This table summarises the band gap, Debye temperature and volume per atom of 15 crystals of four elements. Each value comes from a PBEsol calculation run in VASP. With PBEsol, calculated band gaps tend to fall below the measured values.

```
crystal       structure  band gap (eV)  elastic Debye temperature (K)  volume per atom (Å³)
Ga4In2Sb3As3       P3m1          0.000                            254                 27.48
La2MgSiO6           R-3          4.020                            455                 10.94
KSr2AsBr2         P-6m2          0.570                            197                 33.25
V4Co4Si3Ge        P-43m          0.541                            582                 13.00
YSc2AlN4           P2/m          0.163                            787                 11.41
Mg3Zn2CdTe6        P31m          1.287                            185                 31.65
Sr2H2BrCl          P4mm          3.673                            289                 19.94
RbScHf2O6        P4/mmm          1.559                            475                 14.69
CaGeBH             P3m1          0.557                            577                 13.04
LuY3Ni4Sb4        P-43m          0.266                            342                 20.35
Zr2Hf2CN3         P-3m1          0.000                            573                 11.80
Li3NbTe3S           R3m          1.433                            121                 32.10
Al3CuP2Te2        P-4m2          0.521                            329                 23.48
AlGa2In3P6           Pm          1.106                            360                 22.65
K3NaMg4Sb4         I4mm          1.170                            223                 30.37
```

Sorting the table by Debye temperature shows the volume per atom generally decreasing, with some exceptions. For V4Co4Si3Ge and La2MgSiO6 the pattern is reversed: V4Co4Si3Ge has the higher Debye temperature (582 K vs 455 K) but the larger volume per atom (13.00 Å³ vs 10.94 Å³). The highest Debye temperature in the table belongs to YSc2AlN4, at 787 K, and the lowest to Li3NbTe3S, at 121 K. For the 3 entries that contain tellurium, the mean Debye temperature comes to 212 K. For all other entries it is 426 K.